For each of the 6 films with (110) faces below, the work function, net spin moment per atom and density of states near the Fermi level were calculated with r2SCAN+rVV10, using VASP 6.6.1. Before these calculations, the structures had been relaxed using PBEsol.

```
crystal,crystal structure,film,work function (eV),net moment per atom (μB),DOS within 0.2 eV of the Fermi level (states/eV per atom)
GdC2(110),I4/mmm,13.0 Å,2.6,2.34,0.256
MnCo2Sb(110),Heusler,8.4 Å,4.5,1.47,0.493
MnNi2Sb(110),Heusler,8.4 Å,4.4,1.13,0.567
MnCdCoSi(110),P4mm,5.8 Å,4.6,1.06,0.617
FeNi(110),P4/mmm,5.2 Å,4.7,1.83,0.877
TiNi2W(110),P4/mmm,3.7 Å,4.2,0.00,1.085
```

In terms of density of states near the Fermi level, TiNi2W(110) comes top with 1.085 states/eV per atom and GdC2(110) bottom with 0.256 states/eV per atom. The density of states near the Fermi level and the net spin moment per atom tend to move in opposite directions across the table. Compare FeNi(110) and MnNi2Sb(110): the net spin moment per atom is larger for FeNi(110) (1.83 μB as opposed to 1.13 μB), yet the density of states near the Fermi level of FeNi(110) is higher, at 0.877 states/eV per atom against 0.567 states/eV per atom.